## Calculated net spin moments per atom of crystals of space group Fdd2

For 10 crystals of space group Fdd2, we calculated the net spin moments per atom with r2SCAN, using VASP, and the results are collected in the table below. All structures had previously been relaxed with PBE+U, a different method from the one used for the properties. Unlike the other columns, the mean atomic mass comes from the formula rather than from the calculations.

```json
[
  {"crystal": "Cr2Re2O9", "mean atomic mass (u)": 47.7, "net moment per atom (μB)": 0.000},
  {"crystal": "V2Te2O9", "mean atomic mass (u)": 38.5, "net moment per atom (μB)": 0.000},
  {"crystal": "CaV2P2O10", "mean atomic mass (u)": 24.3, "net moment per atom (μB)": 0.133},
  {"crystal": "Cr2S2O9", "mean atomic mass (u)": 24.0, "net moment per atom (μB)": 0.154},
  {"crystal": "K2NiC2O6", "mean atomic mass (u)": 23.4, "net moment per atom (μB)": 0.182},
  {"crystal": "Na2NiSi2O6", "mean atomic mass (u)": 23.3, "net moment per atom (μB)": 0.182},
  {"crystal": "K2CoC2O6", "mean atomic mass (u)": 23.4, "net moment per atom (μB)": 0.273},
  {"crystal": "Na2ZnCr2O6", "mean atomic mass (u)": 28.3, "net moment per atom (μB)": 0.363},
  {"crystal": "BaMnOF4", "mean atomic mass (u)": 40.6, "net moment per atom (μB)": 0.429},
  {"crystal": "V2MnP2O10", "mean atomic mass (u)": 25.3, "net moment per atom (μB)": 0.467}
]
```

No clear connection between the net spin moment per atom and the mean atomic mass emerges from these values.